Calculated longitudinal speeds of sound of crystals that contain platinum

In the following table I have gathered the longitudinal speeds of sound of 20 crystals that contain platinum, which were obtained from PET-OMat-S calculations carried out in UPET. While the other values come from the calculations, the mean atomic mass is fixed by the formula of each crystal.

| crystal | structure | mean atomic mass (u) | longitudinal speed of sound (km/s) |
|---|---|---|---|
| ScPt5 | P6/mmm | 170.1 | 4.20 |
| Pd4PtRuBi6 | R-3 | 164.6 | 3.21 |
| NbInPt | half-Heusler | 134.3 | 4.55 |
| Pt8SeS7 | P1 | 116.5 | 4.33 |
| PtAs2 | Pnnm | 115.0 | 4.63 |
| Ga2Pt | antifluorite | 111.5 | 3.42 |
| AlPt | R-3m | 111.0 | 4.17 |
| Pt3RuSi3Ge | Pm | 105.4 | 4.88 |
| PtSnSe4 | Imma | 104.9 | 3.19 |
| YMgPt | P-62m | 102.8 | 3.89 |
| Al4AgAu2Pt | P2_1 | 100.6 | 3.95 |
| PdPt3Si4 | Pm | 100.5 | 4.50 |
| CoNi2PdPt | Pc | 95.6 | 5.02 |
| FeCoNiPt | Pm | 92.1 | 4.58 |
| NiPtSiGe | Pm | 88.6 | 4.69 |
| Al5Co2Pt3 | C2/m | 83.8 | 4.91 |
| Ti3CoPt2Si2Ge | Amm2 | 80.2 | 5.54 |
| CoNi4Cu2Pt | P3m1 | 77.0 | 5.16 |
| Mn2CoNi4Pt | Pmm2 | 74.8 | 5.19 |
| Al8CoPtRh4Ru2 | I4mm | 67.7 | 6.18 |

- At 6.18 km/s, the longitudinal speed of sound of Al8CoPtRh4Ru2 is the highest in the table, whereas PtSnSe4 has the lowest longitudinal speed of sound, with 3.19 km/s.
- Crystals with a higher longitudinal speed of sound tend to have a lower mean atomic mass, although this is a general tendency and not a strict rule.
- ScPt5 does not follow this trend, however: its longitudinal speed of sound is higher than that of PtSnSe4 (4.20 km/s against 3.19 km/s), yet its mean atomic mass, 170.1 u, is higher than the 104.9 u of PtSnSe4.
- This is not the only exception, as the values for NbInPt and YMgPt show too: at 4.55 km/s, the longitudinal speed of sound of NbInPt is higher than the 3.89 km/s of YMgPt, but the mean atomic mass of NbInPt, 134.3 u, is higher than the 102.8 u of YMgPt.